**Calculated band gaps of crystals that contain gallium**

Below we give the band gaps for 10 crystals that contain gallium, as calculated with PBE in Quantum ESPRESSO. A preceding relaxation with PBEsol provides the crystal structures used here. We derive the mean atomic mass from each formula, independently of the calculations. PBE usually underestimates band gaps relative to measurement.

| crystal | structure | band gap (eV) | mean atomic mass (u) |
|---|---|---|---|
| GaNO4 | I-4 | 4.358 | 24.6 |
| GaAlN2 | Pmc2_1 | 3.057 | 31.2 |
| YSc2Ga3N6 | P3m1 | 0.785 | 39.3 |
| YGa5N6 | Cm | 1.664 | 43.5 |
| LiHf2GaO6 | Pmm2 | 1.756 | 53.0 |
| Ga3InAs2N2 | Pm | 0.000 | 62.7 |
| Al3Ga3SbAs5 | P3m1 | 0.000 | 65.5 |
| Al2GaInSe6 | R3 | 0.223 | 71.2 |
| Al2GaInSb3As | Pm | 0.167 | 84.8 |
| Ga3InSb4 | P-4m2 | 0.000 | 101.4 |

The band gap and the mean atomic mass run in opposite directions: where the band gap is larger, the mean atomic mass is usually lower. LiHf2GaO6 and YSc2Ga3N6 illustrate a departure: the band gap is 1.756 eV for LiHf2GaO6 and 0.785 eV for YSc2Ga3N6, but the mean atomic mass of LiHf2GaO6 (53.0 u) is higher than that of YSc2Ga3N6 (39.3 u). We split the table into the 4 crystals that contain indium and the others. Their mean band gap is 0.098 eV and 1.937 eV, respectively.